### Results for silicon-doped crystals: substitution energy, distance to the site's neighbours and change in volume per atom

The table below lists the substitution energy, distance to the site's neighbours and change in volume per atom of 14 silicon-doped crystals. All values were calculated with SevenNet-0+D3(BJ) in SevenNet.

| crystal | crystal structure | defect | substitution energy (eV) | mean distance to neighbours (Å) | change in volume (%) |
|---|---|---|---|---|---|
| Al2GaInO6 | R3 | Si-doped, cell of 40 atoms | −1.95 | 1.864 | −2.4 |
| Ga2SbAs | P3m1 | Si-doped, cell of 36 atoms | 0.38 | 2.424 | −1.5 |
| Al2GaSb3 | I-4m2 | Si-doped, cell of 30 atoms | 0.68 | 2.454 | −1.5 |
| Al3In2Sb2As3 | R3m | Si-doped, cell of 30 atoms | 0.62 | 2.524 | −1.3 |
| Ga5InP6 | Pmm2 | Si-doped, cell of 24 atoms | 0.40 | 2.280 | −1.1 |
| Al3GaO6 | R3 | Si-doped, cell of 40 atoms | 2.17 | 1.835 | −0.5 |
| AlIn2AsP2 | P3m1 | Si-doped, cell of 24 atoms | 1.06 | 2.550 | 0.0 |
| Na7Al3O8 | P-1 | Si-doped, cell of 36 atoms | 0.21 | 1.661 | 0.2 |
| Li3PS4 | Fmm2 | Si-doped, −0.75% biaxial strain in the (110) plane, cell of 32 atoms | −0.79 | 2.130 | 0.8 |
| In3AgP2Te2 | P-4m2 | Si-doped, cell of 32 atoms | 0.93 | 2.577 | 0.8 |
| Sc4AlN5 | R-3m | Si-doped, cell of 40 atoms | 7.24 | 2.433 | 3.8 |
| YSc5In2N8 | R3m | Si-doped, cell of 48 atoms | 4.16 | 2.634 | 4.5 |
| GaN | wurtzite | Si-doped, cell of 36 atoms | 6.71 | 2.295 | 4.5 |
| Al5GaN6 | P31m | Si-doped, cell of 36 atoms | 7.46 | 2.291 | 5.1 |

Of all crystals in the table, Si-doped Al5GaN6 has the largest change in volume per atom, at 5.1 %. The smallest change in volume per atom belongs to Si-doped Al2GaInO6, at −2.4 %. As a rule, a higher substitution energy goes with a larger change in volume per atom, though the rule need not hold for every pair. Compare Si-doped Al2GaSb3 with Si-doped Li3PS4. The substitution energy is 0.68 eV for Si-doped Al2GaSb3 and −0.79 eV for Si-doped Li3PS4. The change in volume per atom, however, is −1.5 % for Si-doped Al2GaSb3 and 0.8 % for Si-doped Li3PS4, so it is smaller for Si-doped Al2GaSb3. A mean change in volume per atom of 4.5 % holds for the 4 crystals that contain nitrogen. The rest have a mean of −0.7 %.

The defects are taken as neutral. Any atom added or removed is exchanged with its pure element.